Elastic constant C12, volume per atom, density and elastic constant C13 for a set of crystals of three elements

We start with a table of 14 crystals of three elements. Its columns show the elastic constant C12, volume per atom, density and elastic constant C13, each calculated with MACE at the MACE-MPA-0 level.

| crystal | C12 (GPa) | volume per atom (Å³) | density (g/cm³) | C13 (GPa) |
|---|---|---|---|---|
| ZnPb2S3 (I4/mmm) | 27.13 | 26.309 | 6.059 | 3.1 |
| Al2CS (R3m) | 88.54 | 15.620 | 2.605 | 31.5 |
| MgCu2Sn (P6_3/mmc) | 68.37 | 16.781 | 6.682 | 35.0 |
| ZrHfO4 (P-4m2) | 233.51 | 11.535 | 8.007 | 59.3 |
| LaAl3Pd2 (P6/mmm) | 56.87 | 19.035 | 6.291 | 66.9 |
| CrMoN2 (P4/mmm) | 263.89 | 9.555 | 7.645 | 72.2 |
| TiVB2 (P4/mmm) | 208.91 | 10.657 | 4.691 | 78.8 |
| ZrHfZn (I4mm) | 70.10 | 19.986 | 9.281 | 106.2 |
| HfFeB (P-62m) | 116.28 | 11.761 | 11.537 | 131.0 |
| Zr2Co3Os (R-3m) | 144.08 | 14.656 | 10.376 | 150.5 |
| MnFe2Ni9 (P4/mmm) | 154.21 | 11.255 | 8.543 | 155.6 |
| Ta2NbRu3 (P4/mmm) | 129.41 | 16.151 | 12.989 | 169.2 |
| Ir4Si3Ge (R3) | 206.06 | 13.555 | 14.176 | 203.2 |
| Ta3Pt5W2 (P4/mmm) | 197.67 | 16.042 | 19.522 | 204.4 |

Broadly speaking, where the density is higher, the elastic constant C13 is higher as well. Not every pair follows this. The elastic constant C13 of MgCu2Sn (35.0 GPa) is lower than that of TiVB2 (78.8 GPa), even though MgCu2Sn has a higher density, 6.682 g/cm³ against 4.691 g/cm³. Of the crystals in the table, Ta3Pt5W2 has the highest elastic constant C13, at 204.4 GPa, and ZnPb2S3 has the lowest, at 3.1 GPa.